Density and mean nearest-neighbour distance across a set of crystals that contain zirconium

Each row of the table is one of 8 crystals that contain zirconium. The columns hold density and mean nearest-neighbour distance. These were obtained from calculations with PET-MAD-S 1.6+D3(BJ) in UPET.

```
crystal      structure  density (g/cm³)  mean nearest-neighbour distance (Å)
Ba3ZrTi2O9        Amm2             6.04                               2.0971
ZrHfGa2P4F2       Imm2             5.08                               2.2679
LiZrCuS3          Cmcm             4.02                               2.3901
Zr2HfSnS8         P2/m             4.46                               2.5552
ZrPtSe4           P2/m             7.16                               2.5789
ZrHfSe4          P-4m2             6.79                               2.6316
Zr2HfSe6           R-3             6.10                               2.6700
ZrI4              P2/c             4.95                               2.7798
```

- The mean nearest-neighbour distance does not follow the density in any clear way here.
- The density is almost equal for Ba3ZrTi2O9 (6.04 g/cm³) and Zr2HfSe6 (6.10 g/cm³). The mean nearest-neighbour distance, however, is 2.0971 Å for the first and 2.6700 Å for the second.
- For ZrI4, the mean nearest-neighbour distance is 2.7798 Å. No other crystal in the table reaches this value. At the other end, Ba3ZrTi2O9 has the smallest mean nearest-neighbour distance, 2.0971 Å.